## Crystals of three elements and their mean nearest-neighbour distance and density

We consider 10 crystals of three elements. Their mean nearest-neighbour distance and density were calculated with UPET at the PET-OMat-S level and are listed below.

```
crystal	structure	mean nearest-neighbour distance (Å)	density (g/cm³)
Ga2InN3	I-4m2	2.014	6.258
Y3AlN4	P3m1	2.130	4.433
SiGe5P8	Pm	2.330	3.260
NbNiSi4	R-3m	2.375	4.854
Zn5CdP4	P-42m	2.481	4.745
TiPtSi2	Pmc2_1	2.500	8.067
Si3GeSn2	Imm2	2.524	4.238
Ga2PCl	R-3m	2.656	4.159
Ba2HfS4	I4/mmm	2.685	4.939
Li2ICl	R-3m	2.758	3.301
```

TiPtSi2 shows the highest density in the table (8.067 g/cm³), while the lowest belongs to SiGe5P8 (3.260 g/cm³). For this set, the density and the mean nearest-neighbour distance appear to be unrelated.